## Crystals of three elements and their calculated density and mean nearest-neighbour distance

The density and mean nearest-neighbour distance given here for 14 crystals of three elements were obtained by calculation, with SevenNet-0 as the method and SevenNet as the code. No calculation is needed for the mean atomic mass, since it follows from the formula alone.

```
crystal             density (g/cm³)  mean nearest-neighbour distance (Å)  mean atomic mass (u)
SrLaBi (Imm2)                 6.495                                 3.39                145.17
Ba3CdO4 (Amm2)                5.870                                 2.51                 73.55
Ca2HN (P-3m1)                 2.379                                 2.49                 23.79
MgSiSe3 (R-3)                 4.411                                 2.49                 57.86
Zr3NiSi4 (Pm)                 5.448                                 2.48                 55.59
TiTaC (R3m)                   9.865                                 2.14                 80.28
Sr4Ti3O10 (I4/mmm)            4.927                                 2.12                 38.47
SrCu2N2 (P2/m)                5.654                                 2.03                 48.55
Ga2CoO4 (spinel)              5.741                                 2.01                 37.48
MgGeO3 (Pnma)                 5.030                                 1.95                 28.99
Al3InO6 (Pc)                  5.138                                 1.91                 29.18
Sc3NiC4 (Immm)                4.479                                 1.87                 30.20
Si2PbN4 (I-42d)               6.208                                 1.82                 45.63
NaClO4 (Cmcm)                 2.386                                 1.63                 20.41
```

For most pairs of crystals in the table, the one whose mean atomic mass is higher also has the higher density. One exception is MgSiSe3 compared with Ga2CoO4. Although the mean atomic mass of MgSiSe3 is higher, at 57.86 u against 37.48 u, its density of 4.411 g/cm³ is lower than the 5.741 g/cm³ of Ga2CoO4.

Density is the mean atomic mass divided by the volume per atom, so a crystal with heavier atoms can still be less dense if each atom has enough room. This is the case for MgSiSe3: its volume per atom is 21.78 Å³, while that of Ga2CoO4 is 10.84 Å³. Looking at the density column, TiTaC stands at the top with 9.865 g/cm³, whereas Ca2HN, at 2.379 g/cm³, has the lowest density of the table.